For 8 crystals of three elements, the net spin moment per atom and volume per atom were calculated with PBE, using VASP 6.6.1. The results are gathered in the table below. Unlike the other columns, the mean atomic mass does not come from the calculations but from the formula of each crystal.

| crystal | structure | net moment per atom (μB) | volume per atom (Å³) | mean atomic mass (u) |
|---|---|---|---|---|
| Li7VSn | Cmmm | 0.000 | 17.8 | 24.25 |
| CrAlO3 | R3c | 0.600 | 9.4 | 25.39 |
| Li2Fe12P7 | P-6 | 0.469 | 11.5 | 42.90 |
| Y2Fe12P7 | P-3 | 0.259 | 12.1 | 50.70 |
| NaTmO2 | I4_1/amd | 0.500 | 13.5 | 55.98 |
| Nb4Fe5Co3 | P6_3/mmc | 0.565 | 13.0 | 68.97 |
| LuFe6Ge6 | P6/mmm | 0.000 | 13.9 | 72.76 |
| Nb4NiP | P4/mcc | 0.000 | 15.9 | 76.88 |

Crystals with a larger volume per atom tend to have a smaller net spin moment per atom. NaTmO2 and Y2Fe12P7 are one example that goes against this tendency. NaTmO2 has the larger volume per atom (13.5 Å³ against 12.1 Å³), but its net spin moment per atom is larger: 0.500 μB against 0.259 μB. Likewise, Nb4Fe5Co3 has a larger volume per atom than Li2Fe12P7 (13.0 Å³ and 11.5 Å³), and still its net spin moment per atom is larger, at 0.565 μB for Nb4Fe5Co3 and 0.469 μB for Li2Fe12P7.

Volumes calculated with PBE tend to be slightly larger than measured ones, which makes the densities slightly too low.